## A table of density and mean nearest-neighbour distance for crystals of space group Fmm2

Calculations with LDA in SIESTA provide the density and mean nearest-neighbour distance of the 14 crystals of space group Fmm2 gathered in the table below. Unlike the other columns, the mean atomic mass requires no calculation of this kind, since it is fixed by the formula alone.

```
crystal       density (g/cm³)  mean nearest-neighbour distance (Å)  mean atomic mass (u)
BN                        2.4                                1.447                    12
AlB6PN6                   2.4                                1.491                    15
AlB6AsN6                  2.9                                1.496                    18
AlB6SbN6                  3.2                                1.524                    21
SiC3                      3.2                                1.649                    16
Si3C                      2.6                                1.916                    24
Si3Ge2C3                  4.2                                1.981                    33
ZnSn3O4                   6.1                                2.067                    61
TaW7N8                   16.4                                2.172                    99
TaNb7N8                   9.3                                2.200                    59
ZnCu2GeSe2S2              5.1                                2.292                    61
ZnCu2SnSe2S2              5.3                                2.324                    67
Pb2Se3S                   7.5                                2.608                   114
NiAg10PdSn4              10.6                                2.779                   107
```

A tendency can be seen between the two properties, in that a higher mean atomic mass usually comes with a higher density. Compare ZnCu2SnSe2S2 and TaNb7N8. Although the mean atomic mass of ZnCu2SnSe2S2 is higher (67 u against 59 u), its density (5.3 g/cm³) is lower than the 9.3 g/cm³ of TaNb7N8. Although the atoms of ZnCu2SnSe2S2 are heavier, ZnCu2SnSe2S2 is the less dense of the two, because those atoms take up more room: the volume per atom is 20.870 Å³ for ZnCu2SnSe2S2 against 10.531 Å³ for TaNb7N8. Since density is the mean atomic mass divided by the volume per atom, this larger volume accounts for the result entirely. The density increases throughout the series AlB6PN6 2.4 g/cm³, AlB6AsN6 2.9 g/cm³, AlB6SbN6 3.2 g/cm³, in which one element descends its group of the periodic table. The 4 crystals that contain boron have a mean density of 2.7 g/cm³, whereas the others average 7.0 g/cm³.

Measured volumes are usually a little larger than those from LDA, so densities from LDA tend to be slightly too high.